For 8 films with (010) faces that contain oxygen, we calculated ionisation energy, electron affinity and band gap with LAK in VASP. The results are in the table. The structures were relaxed beforehand with r2SCAN.

| crystal | crystal structure | film | ionisation energy (eV) | electron affinity (eV) | band gap (eV) |
|---|---|---|---|---|---|
| SnSiO4(010) | Cmmm | 16.1 Å | 7.43 | 5.09 | 2.3 |
| RbO(010) | Immm | 11.9 Å | 2.77 | 1.23 | 1.5 |
| MgHf2O5(010) | Cmcm | 10.3 Å | 7.50 | 3.71 | 3.8 |
| LiBO2(010) | P2_1/c | 4.4 Å | 7.83 | 1.88 | 6.0 |
| HfO2(010) | P2_1/c | 5.2 Å | 4.15 | 1.98 | 2.2 |
| Ta2O5(010) | Cmmm | 6.6 Å | 5.91 | 3.29 | 2.6 |
| SiGeO4(010) | Pc | 21.2 Å | 8.35 | 4.87 | 3.5 |
| ZrHfO4(010) | Pmmn | 7.1 Å | 6.21 | 2.12 | 4.1 |

Of all crystals here, LiBO2(010) has the largest band gap (6.0 eV) and RbO(010) the smallest band gap (1.5 eV). The ionisation energy and the band gap mostly go together: a higher ionisation energy usually means a larger band gap. The trend fails for SiGeO4(010) and ZrHfO4(010). SiGeO4(010) has the higher ionisation energy of the two, 8.35 eV against 6.21 eV. Still, its band gap is smaller, at 3.5 eV against 4.1 eV.